### Density of states at the Fermi level and volume per atom of crystals that contain copper

Quantum ESPRESSO 7.5 was used to calculate the density of states at the Fermi level and volume per atom of 15 crystals that contain copper with PBE, and the results were entered in the table.

| crystal | structure | DOS at the Fermi level (states/eV per atom) | volume per atom (Å³) |
|---|---|---|---|
| ZnAlCuP2 | Pmmm | 0.400 | 18.172 |
| NiCu | I4_1/amd | 1.038 | 11.295 |
| MgCuSe2 | P3m1 | 0.598 | 23.849 |
| GaInNi2Cu2 | P-6m2 | 0.498 | 13.573 |
| TiCoCu2 | P4mm | 0.505 | 12.629 |
| ZnAlCuAs2 | Pmmm | 0.452 | 20.145 |
| Fe3Cu3Sn2 | P-6m2 | 0.384 | 14.302 |
| GaInCu2Pd2 | P-6m2 | 0.373 | 15.051 |
| V3Cu3Sn2 | P-6m2 | 0.791 | 15.321 |
| LaCuO2 | P3m1 | 0.169 | 17.021 |
| Ni2CuSn | Heusler | 0.566 | 13.441 |
| CoNi2Cu3P3 | Amm2 | 0.523 | 11.880 |
| NiCu2Pt | C2/m | 0.589 | 12.654 |
| ZnCuH3 | cubic perovskite | 0.224 | 8.706 |
| Mn3Cu3Sn2 | P-6m2 | 0.827 | 14.674 |

Between the density of states at the Fermi level and the volume per atom, the table revealed no consistent tendency. A mean density of states at the Fermi level of 0.359 states/eV per atom was found for the 3 crystals that contain zinc, compared with 0.572 states/eV per atom for the remainder. MgCuSe2 and NiCu2Pt had nearly the same density of states at the Fermi level, 0.598 states/eV per atom and 0.589 states/eV per atom, but clearly different values of volume per atom, 23.849 Å³ and 12.654 Å³.